Crystals of space group P2_1/c: band gaps

Here we turn to 12 crystals of space group P2_1/c. Their band gaps, as calculated with r2SCAN+rVV10 in VASP, are listed in the table that follows. Before these calculations were made, the crystal structures had been relaxed with a different method, PBE. Unlike the other columns, the mean atomic mass is not calculated but simply read off from the formula.

```
crystal,band gap (eV),mean atomic mass (u)
Pd2SiGe,0.00,78.4
WMoC,0.00,97.3
Al9Ir2,0.00,57.0
RhRuO4,0.00,44.7
TiO2,2.68,26.6
LaTaO4,3.91,64.0
ZrO2,4.09,41.1
ScTaO4,4.14,48.3
LuTaO4,4.18,70.0
YTaO4,4.19,55.6
Sr2ZrHfO6,4.35,54.1
HfO2,4.51,70.2
```

Consider TiO2 2.68 eV, ZrO2 4.09 eV, HfO2 4.51 eV. Here one element moves down its group of the periodic table, and the band gap grows steadily from one member to the next. Setting the mean atomic mass beside the band gap, we see no recognizable trend in the values of this table. For the 9 crystals that contain oxygen, the mean band gap is 3.56 eV, and for all the others it is 0.00 eV.